Here you find calculated densities of states near the Fermi level for 15 crystals that contain rhodium. The method is r2SCAN, and the program is VASP. The structures used here come from an earlier relaxation with PBEsol, which is another method. Note the difference: the mean atomic mass is not computed. It is fixed by the formula.

| crystal | mean atomic mass (u) | DOS within 0.2 eV of the Fermi level (states/eV per atom) |
|---|---|---|
| RhO2 (rutile) | 45 | 0.592 |
| ZnNiAuRh (F-43m) | 106 | 0.818 |
| FeRhGe (P-62m) | 77 | 0.553 |
| Co3Rh3Ru2 (P3m1) | 86 | 1.020 |
| NiRhAs (P4/nmm) | 79 | 0.148 |
| AlFeNiRh (Pmmm) | 61 | 0.614 |
| PtRhMo2 (Pmm2) | 122 | 0.827 |
| Ti2CuRh (P4/mmm) | 66 | 1.044 |
| CaRh2Ge2 (I4/mmm) | 78 | 0.287 |
| AlRh (P3m1) | 65 | 0.652 |
| Al3Cu2Rh (Fmm2) | 52 | 0.349 |
| YRh2 (cubic Laves) | 98 | 0.517 |
| RhPb (P6/mmm) | 155 | 0.331 |
| NiRh (R-3m) | 81 | 1.010 |
| Al5PtRh4 (P4/m) | 74 | 0.258 |

NiRhAs has the lowest density of states near the Fermi level of all entries. Ti2CuRh has the highest density of states near the Fermi level. Knowing the density of states near the Fermi level of a crystal in this table does not help you guess its mean atomic mass.